### Computed density of states near the Fermi level and mean nearest-neighbour distance in crystals that contain sulfur

Here you find 12 crystals that contain sulfur with their density of states near the Fermi level and mean nearest-neighbour distance, all calculated with optB88-vdW using CP2K.

| crystal | DOS within 0.2 eV of the Fermi level (states/eV per atom) | mean nearest-neighbour distance (Å) |
|---|---|---|
| TaNbTe2S2 (P3m1) | 1.10 | 2.604 |
| ReMoS4 (R3m) | 0.68 | 2.422 |
| TiWTe2S2 (P-6m2) | 0.61 | 2.622 |
| NbSnS4 (P-6m2) | 0.60 | 2.573 |
| ReWSe2S2 (P-6m2) | 0.45 | 2.496 |
| TaWSeS3 (P3m1) | 0.43 | 2.474 |
| TaWS4 (P-6m2) | 0.40 | 2.455 |
| ZnPbTeS (P4/mmm) | 0.37 | 2.921 |
| TiS (WC type) | 0.23 | 2.489 |
| PdPtTe2S2 (Pm) | 0.21 | 2.553 |
| Hf2CS (P6_3/mmc) | 0.17 | 2.385 |
| Cd4TeSeS2 (P4mm) | 0.13 | 2.681 |

The highest density of states near the Fermi level in the table belongs to TaNbTe2S2 (1.10 states/eV per atom), the lowest to Cd4TeSeS2 (0.13 states/eV per atom). Among these crystals, knowing the density of states near the Fermi level tells me little about the mean nearest-neighbour distance. Averaged over the 3 crystals that contain tantalum, the density of states near the Fermi level is 0.64 states/eV per atom, against 0.38 states/eV per atom for the rest.